Surface energy and minimum direct gap of films with (010) faces, calculated values

The table lists 6 films with (010) faces. For each, the surface energy and minimum direct gap come from PBE calculations run in GPAW 26.7.0.

| crystal | crystal structure | film | surface energy (J/m²) | minimum direct gap (eV) |
|---|---|---|---|---|
| ZnCd2Te2S(010) | Cm | 4.4 Å | 0.255 | 2.3 |
| Ga5SbAs4(010) | Cm | 4.1 Å | 0.408 | 1.6 |
| ZnAs(010) | Pbca | 7.3 Å | 0.465 | 1.2 |
| Al2SbP(010) | Cm | 8.3 Å | 0.609 | 1.2 |
| Al3AsP2(010) | Imm2 | 17.8 Å | 0.890 | 1.6 |
| SnO2(010) | Pbcn | 11.7 Å | 1.314 | 1.1 |

The minimum direct gap is largest for ZnCd2Te2S(010) (2.3 eV) and smallest for SnO2(010) (1.1 eV). In most cases, the crystal with the larger minimum direct gap has the lower surface energy. An exception is Al3AsP2(010): its minimum direct gap is larger than that of ZnAs(010) (1.6 eV against 1.2 eV), yet its surface energy is higher (0.890 J/m² against 0.465 J/m²).